**Calculated minimum direct gap and mean nearest-neighbour distance of crystals that contain titanium**

The table below gives the minimum direct gap and mean nearest-neighbour distance for 10 crystals that contain titanium. All values were obtained from TPSS calculations carried out in VASP.

| crystal | structure | minimum direct gap (eV) | mean nearest-neighbour distance (Å) |
|---|---|---|---|
| Ba2HfTiO6 | Amm2 | 2.79 | 2.147 |
| KLaTiO4 | P4/nmm | 2.64 | 2.134 |
| Ba2TiSnO6 | Amm2 | 2.63 | 2.147 |
| ZrTiO4 | P-4m2 | 2.45 | 2.004 |
| CaTiO3 | cubic perovskite | 2.42 | 2.099 |
| SrTiO3 | cubic perovskite | 2.26 | 2.127 |
| SrCaTi2O6 | I-42m | 2.26 | 2.076 |
| KLaTi2O6 | Amm2 | 2.11 | 2.109 |
| BaTiO3 | cubic perovskite | 1.94 | 2.174 |
| Sr2TiPbO6 | P4/mmm | 1.02 | 2.163 |

No systematic correlation between the minimum direct gap and the mean nearest-neighbour distance is apparent in these data. Each step down the group in the series CaTiO3 2.099 Å, SrTiO3 2.127 Å, BaTiO3 2.174 Å is accompanied by an increase in the mean nearest-neighbour distance. The largest mean nearest-neighbour distance in the table belongs to BaTiO3 (2.174 Å) and the smallest mean nearest-neighbour distance to ZrTiO4 (2.004 Å).